Crystals that contain strontium: formation energy and mean nearest-neighbour distance

The following table gives calculated values of formation energy and mean nearest-neighbour distance for 12 crystals that contain strontium. All calculations used r2SCAN and were run in VASP 6.6.1. Calculations of this kind do not show whether all of these crystals can be made. Some of them exist only on paper.

```
crystal       structure  formation energy (eV/atom)  mean nearest-neighbour distance (Å)
BaSrHf2O6         Fm-3m                       -3.73                                2.239
Sr3Ta2NbO9        P-3m1                       -3.16                                2.173
Sr2MgWO6           I4/m                       -3.05                                2.078
SrNb2PbO6         Fm-3m                       -2.69                                2.192
BaSrBi2O6            Cm                       -2.02                                2.238
BaSrPb2O6          Imm2                       -1.95                                2.254
Na2SrGeS4         I-42m                       -1.36                                2.448
Sr2Au2AsP         P-6m2                       -1.06                                2.801
Sr2Bi            I4/mmm                       -0.94                                3.439
Ba2Sr2Si5Sn3         Cm                       -0.43                                2.775
SrGeTeSe6          P312                       -0.37                                2.609
Sr7Mg             P-6m2                        0.05                                4.123
```

Of all entries, Sr7Mg has the largest mean nearest-neighbour distance (4.123 Å) and Sr2MgWO6 the smallest (2.078 Å). A larger mean nearest-neighbour distance mostly goes with a higher formation energy in this table. Compare BaSrHf2O6 and Sr2MgWO6: the mean nearest-neighbour distance is 2.239 Å for BaSrHf2O6 and 2.078 Å for Sr2MgWO6, so BaSrHf2O6 has the larger mean nearest-neighbour distance. Its formation energy, however, is lower: -3.73 eV/atom against -3.05 eV/atom.